# Table of mean nearest-neighbour distance, minimum direct gap and ionisation energy for films that contain fluorine

We calculated the mean nearest-neighbour distance, minimum direct gap and ionisation energy of 6 films that contain fluorine. The method was AM05, and the program was SIESTA.

| crystal | crystal structure | film | mean nearest-neighbour distance (Å) | minimum direct gap (eV) | ionisation energy (eV) |
|---|---|---|---|---|---|
| Li2ClF(110) | P4/mmm | 11.8 Å | 2.181 | 6.84 | 7.224 |
| SrZnNF(100) | P4/nmm | 5.5 Å | 2.165 | 1.02 | 3.192 |
| MgF2(110) | rutile | 9.8 Å | 1.978 | 5.74 | 8.399 |
| BaIF(100) | P4/nmm | 11.5 Å | 2.901 | 4.18 | 4.902 |
| PbF2(001) | Pnma | 11.7 Å | 2.422 | 4.61 | 6.314 |
| ZrNF(110) | half-Heusler | 7.3 Å | 2.087 | 3.35 | 5.100 |

The table shows a trend. When the ionisation energy is higher, the minimum direct gap is mostly larger too. Among the departures from this tendency is MgF2(110). Its ionisation energy of 8.399 eV exceeds the 7.224 eV of Li2ClF(110), whereas its minimum direct gap (5.74 eV) is smaller than the 6.84 eV found for Li2ClF(110). MgF2(110) has the highest ionisation energy in the table, 8.399 eV. SrZnNF(100) has the lowest, 3.192 eV.